For each of 9 films that contain gallium, ionisation energy, electron affinity and minimum direct gap are given. These were obtained with HISS, run in the unnamed code. Relaxation of the structures was done earlier, with HSE06, a different method.

| crystal | crystal structure | film | ionisation energy (eV) | electron affinity (eV) | minimum direct gap (eV) |
|---|---|---|---|---|---|
| GaAg2BS4(100) | I-4 | 8.2 Å | 6.782 | 3.63 | 3.155 |
| Zn2GaNO2(100) | Cmc2_1 | 4.8 Å | 6.550 | 2.80 | 3.754 |
| GaBiO3(001) | Pcca | 14.9 Å | 5.871 | 2.32 | 3.548 |
| Ga2In2Te5S(010) | Cm | 8.3 Å | 6.192 | 3.85 | 2.345 |
| Al2Ga3SbP4(11-20) | R3m | 5.9 Å | 5.713 | 4.79 | 0.924 |
| SrAlGaSe4(100) | P4/nbm | 15.3 Å | 7.040 | 3.65 | 3.478 |
| Ga2O3(100) | Pbcn | 3.7 Å | 8.219 | 3.77 | 4.576 |
| RbGaSbH(11-20) | P3m1 | 8.7 Å | 4.585 | 2.42 | 2.383 |
| Ga2GeTe(110) | I-42d | 8.4 Å | 5.168 | 3.81 | 1.759 |

Ga2O3(100) has the largest minimum direct gap in the table, at 4.576 eV. Al2Ga3SbP4(11-20) has the smallest, at 0.924 eV. A tendency is seen: as the minimum direct gap rises, the ionisation energy mostly rises with it. Against this trend, the ionisation energy of Zn2GaNO2(100) (6.550 eV) is lower than that of SrAlGaSe4(100) (7.040 eV), even though the minimum direct gap of Zn2GaNO2(100) (3.754 eV) is larger than that of SrAlGaSe4(100) (3.478 eV). One more exception concerns GaBiO3(001) and GaAg2BS4(100). The minimum direct gap is larger for GaBiO3(001) (3.548 eV) than for GaAg2BS4(100) (3.155 eV), while the ionisation energy of GaBiO3(001) (5.871 eV) is lower than that of GaAg2BS4(100) (6.782 eV). The minimum direct gap of Ga2In2Te5S(010) (2.345 eV) is close to that of RbGaSbH(11-20) (2.383 eV). Their ionisation energy, however, is 6.192 eV and 4.585 eV respectively.